**The density and mean nearest-neighbour distance of crystals of space group Cmcm**

We calculated the density and mean nearest-neighbour distance of 9 crystals of space group Cmcm with PET-OMAD-S in UPET, and the results are listed below. The mean atomic mass is fixed by the formula, so it is not a calculated result like the rest.

```
crystal   density (g/cm³)  mean atomic mass (u)  mean nearest-neighbour distance (Å)
ScSi                  3.4                  36.5                                2.582
K2CuSb                3.5                  65.9                                3.014
Na3HfF8               3.5                  33.3                                2.065
CaGa                  3.6                  54.9                                2.881
MgTi2O5               3.7                  25.0                                1.885
VAlB                  4.6                  29.6                                2.081
Co2NiSi6              5.1                  38.3                                2.296
BaSn                  5.6                 128.0                                3.270
HfB                  12.4                  94.7                                2.174
```

On the whole, crystals with a larger mean nearest-neighbour distance also have a higher mean atomic mass, though not every pair follows this. Not every crystal fits, though. ScSi has a larger mean nearest-neighbour distance than HfB (2.582 Å against 2.174 Å), yet a lower mean atomic mass (36.5 u against 94.7 u). No crystal here goes above the mean nearest-neighbour distance of BaSn, which is 3.270 Å, or below that of MgTi2O5, which is 1.885 Å.